This table collects 8 crystals of space group P4/mmm. Their density of states near the Fermi level, degree of spin polarisation near the Fermi level and maximum atomic spin moment were calculated with Quantum ESPRESSO 7.5 at the AM05 level. The geometries going into these calculations come from a prior relaxation with PBEsol. No calculation was needed for the mean atomic mass, because it is set by the formula of each crystal.

```
crystal,mean atomic mass (u),DOS within 0.2 eV of the Fermi level (states/eV per atom),degree of spin polarisation (%),max. spin moment of an atom (μB)
TaFePb2O6,74.72,0.29,45,3.119
FePt,125.46,0.65,38,2.916
Mn4Al5Co,41.36,0.48,29,2.218
Mn4Al5Ni,41.34,0.52,34,2.213
CoPt,127.01,1.11,64,1.927
MgCrO2,27.07,0.61,56,1.512
MgCoO2,28.81,0.71,74,1.324
NiPt,126.89,1.49,52,0.764
```

Among the crystals in the table, TaFePb2O6 has the largest maximum atomic spin moment at 3.119 μB, and NiPt has the smallest at 0.764 μB. The density of states near the Fermi level mostly runs against the maximum atomic spin moment: when the maximum atomic spin moment is larger, the density of states near the Fermi level is usually lower. The trend does not hold for FePt and Mn4Al5Ni. FePt has a larger maximum atomic spin moment than Mn4Al5Ni (2.916 μB and 2.213 μB). Its density of states near the Fermi level of 0.65 states/eV per atom is still higher than the 0.52 states/eV per atom of Mn4Al5Ni.